# Crystals of two elements: volume per atom and density

Unnamed-code calculations with PBEsol gave the volume per atom and density of the 14 crystals of two elements tabulated below. The mean atomic mass is taken from the formula, not from any calculation.

```
crystal    structure  mean atomic mass (u)  volume per atom (Å³)  density (g/cm³)
Fe3Pt     Cu3Au type                 90.65                 12.37             12.2
HgTe          P3_221                164.09                 29.85              9.1
FeP2            Pnnm                 39.26                 12.28              5.3
CuAu3     Cu3Au type                163.61                 15.69             17.3
SnS      zinc blende                 75.38                 33.04              3.8
HfCo7         P4/mmm                 73.88                 11.46             10.7
CuAu            R-3m                130.26                 14.48             14.9
Mg2Sn          Fm-3m                 55.77                 25.60              3.6
YF3             Pnma                 36.48                 11.82              5.1
ScCu2         I4/mmm                 57.35                 14.52              6.6
Mo2C            Pbcn                 67.97                 12.20              9.2
PbF2        fluorite                 81.73                 17.10              7.9
AgAu         WC type                152.42                 16.85             15.0
BaF2        fluorite                 58.44                 19.27              5.0
```

The highest density belongs to CuAu3 (17.3 g/cm³), the lowest density to Mg2Sn (3.6 g/cm³). Crystals with a higher density mostly have a higher mean atomic mass. ScCu2 and SnS run against the tendency. ScCu2 has the higher density, 6.6 g/cm³ against 3.8 g/cm³, yet the lower mean atomic mass, 57.35 u against 75.38 u. Although its atoms are heavier, SnS is the less dense of the two because they take up more room: 33.04 Å³ per atom against 14.52 Å³ for ScCu2. HgTe and Mo2C are close in density, at 9.1 g/cm³ and 9.2 g/cm³, yet far apart in mean atomic mass, at 164.09 u and 67.97 u.